## Lattice parameter b, lattice parameter c and volume per atom of crystals of space group P2/c that contain oxygen

For 10 crystals of space group P2/c that contain oxygen, lattice parameter b, lattice parameter c and volume per atom were calculated with PET-MAD-S 1.6 using UPET. The results are given below.

```
crystal,b (Å),c (Å),volume per atom (Å³)
ScTaO4,5.670,5.11,11.63
AlAgW2O8,5.656,4.88,11.50
HfGeO4,5.446,5.58,12.08
TaInO4,5.784,5.16,12.03
YTaO4,5.448,5.30,12.25
ZrHfO4,5.666,6.00,14.22
MgWO4,5.676,4.93,10.90
ZrSiO4,5.350,5.33,11.18
LaTaO4,5.692,5.47,13.73
LuTaO4,5.389,5.23,11.81
```

The largest value of volume per atom is found for ZrHfO4, the smallest for MgWO4. The two values are 14.22 Å³ and 10.90 Å³. The data show a tendency for a larger lattice parameter c to go with a larger volume per atom. The tendency does not hold for ZrSiO4 compared with TaInO4. Although the lattice parameter c of ZrSiO4 is larger (5.33 Å against 5.16 Å), its volume per atom, 11.18 Å³, is smaller than the 12.03 Å³ of TaInO4. Series with one element varied down a group: ScTaO4 11.63 Å³, YTaO4 12.25 Å³, LaTaO4 13.73 Å³. The volume per atom increases at each step.